## Table of surface energy, mean nearest-neighbour distance, electron affinity and band gap for films that contain magnesium

The table below lists surface energy, mean nearest-neighbour distance, electron affinity and band gap for 10 films that contain magnesium, all calculated with PBEsol in the unnamed code.

```json
[
  {"crystal": "MgZn4O5(100)", "crystal structure": "I-4", "film": "10.8 Å", "surface energy (J/m²)": 1.73, "mean nearest-neighbour distance (Å)": 1.93, "electron affinity (eV)": 4.840, "band gap (eV)": 1.14},
  {"crystal": "Mg2As2O7(110)", "crystal structure": "C2/m", "film": "10.2 Å", "surface energy (J/m²)": 0.55, "mean nearest-neighbour distance (Å)": 1.75, "electron affinity (eV)": 4.195, "band gap (eV)": 3.47},
  {"crystal": "La2MgMnO6(11-20)", "crystal structure": "R-3", "film": "11.0 Å", "surface energy (J/m²)": 1.22, "mean nearest-neighbour distance (Å)": 1.98, "electron affinity (eV)": 4.166, "band gap (eV)": 1.28},
  {"crystal": "MgZnSe2(11-20)", "crystal structure": "R3m", "film": "12.2 Å", "surface energy (J/m²)": 0.43, "mean nearest-neighbour distance (Å)": 2.44, "electron affinity (eV)": 3.852, "band gap (eV)": 2.08},
  {"crystal": "Mg2BrCl3(11-20)", "crystal structure": "P-6m2", "film": "6.5 Å", "surface energy (J/m²)": 0.08, "mean nearest-neighbour distance (Å)": 2.42, "electron affinity (eV)": 3.603, "band gap (eV)": 3.08},
  {"crystal": "Mg2C(110)", "crystal structure": "antifluorite", "film": "11.5 Å", "surface energy (J/m²)": 1.44, "mean nearest-neighbour distance (Å)": 2.29, "electron affinity (eV)": 3.497, "band gap (eV)": 0.52},
  {"crystal": "Mg2Zn3S5(11-20)", "crystal structure": "R3m", "film": "5.8 Å", "surface energy (J/m²)": 0.57, "mean nearest-neighbour distance (Å)": 2.30, "electron affinity (eV)": 3.295, "band gap (eV)": 2.81},
  {"crystal": "Mg2SnS3(10-10)", "crystal structure": "P-3m1", "film": "13.1 Å", "surface energy (J/m²)": 0.78, "mean nearest-neighbour distance (Å)": 2.50, "electron affinity (eV)": 3.234, "band gap (eV)": 0.89},
  {"crystal": "Sr2MgSb2(100)", "crystal structure": "Cmc2_1", "film": "9.5 Å", "surface energy (J/m²)": 0.80, "mean nearest-neighbour distance (Å)": 2.97, "electron affinity (eV)": 3.082, "band gap (eV)": 0.63},
  {"crystal": "Ba2MgAs2(100)", "crystal structure": "Cmc2_1", "film": "9.1 Å", "surface energy (J/m²)": 0.81, "mean nearest-neighbour distance (Å)": 2.83, "electron affinity (eV)": 2.723, "band gap (eV)": 0.57}
]
```

The mean nearest-neighbour distance and the electron affinity mostly move in opposite directions in this table. MgZnSe2(11-20) runs against this tendency: its mean nearest-neighbour distance of 2.44 Å is larger than that of Mg2C(110) (2.29 Å), yet its electron affinity, 3.852 eV, is larger than the 3.497 eV of Mg2C(110). A mean electron affinity of 4.400 eV holds for the 3 crystals that contain oxygen. For the remaining crystals it is 3.327 eV.